Calculations with PBEsol in VASP gave the band gap and Poisson's ratio shown here. The table contains 11 crystals of space group P4/mmm that contain fluorine. The mean atomic mass was taken from the formula, not from the calculations.

| crystal | mean atomic mass (u) | band gap (eV) | Poisson's ratio |
|---|---|---|---|
| HgPbF4 | 81 | 1.72 | 0.43 |
| BaPbF4 | 70 | 3.94 | 0.34 |
| CdPbF4 | 66 | 2.87 | 0.38 |
| SrPbF4 | 62 | 4.13 | 0.33 |
| K2IF | 56 | 4.08 | 0.27 |
| CaHgF4 | 53 | 2.36 | 0.37 |
| CaCdF4 | 38 | 4.10 | 0.34 |
| Na2BrF | 36 | 4.49 | 0.26 |
| K2AlF5 | 25 | 6.58 | 0.27 |
| Li2ClF | 17 | 6.39 | 0.23 |
| Na2HF | 16 | 3.43 | 0.21 |

The Poisson's ratio and the mean atomic mass tend to rise together. Where the Poisson's ratio is higher, the mean atomic mass is mostly higher too. CaHgF4 and SrPbF4 form an exception. The Poisson's ratio of CaHgF4 is 0.37, against 0.33 for SrPbF4. The mean atomic mass of CaHgF4 is 53 u, which is lower than the 62 u of SrPbF4. The comparison of CaCdF4 with K2IF gives another counterexample. For Poisson's ratio, the values are 0.34 for CaCdF4 and 0.27 for K2IF, so the Poisson's ratio of CaCdF4 is higher. For mean atomic mass, the values are 38 u for CaCdF4 and 56 u for K2IF, so the mean atomic mass of CaCdF4 is lower. HgPbF4 has the highest Poisson's ratio, with 0.43. Na2HF has the lowest, with 0.21.